**The band gaps of crystals of space group P2/m that contain chlorine**

We computed the band gaps of 9 crystals of space group P2/m that contain chlorine at the r2SCAN level in GPAW, and the table gathers the values. Unlike the calculated values, the mean atomic mass comes from the formula rather than from the calculations.

```
crystal    band gap (eV)  mean atomic mass (u)
CaBrCl              5.39                  51.8
AlCdS2Cl            1.80                  47.8
ScCdS2Cl            1.60                  51.4
Y4AsClO4            1.24                  53.0
GaCdS2Cl            1.15                  56.3
InCdS2Cl            1.09                  65.4
ZrPtP2Cl2           0.00                  69.9
HfPtP2Cl2           0.00                  84.4
TiPtP2Cl2           0.00                  62.6
```

Crystals with a larger band gap mostly show a lower mean atomic mass, although not every pair need follow this. CaBrCl and AlCdS2Cl run against this pattern. CaBrCl has the larger band gap (5.39 eV vs. 1.80 eV), and still its mean atomic mass, 51.8 u, is higher than the 47.8 u found for AlCdS2Cl. The 3 crystals that contain phosphorus have a mean band gap of 0.00 eV, compared with 2.04 eV for the rest.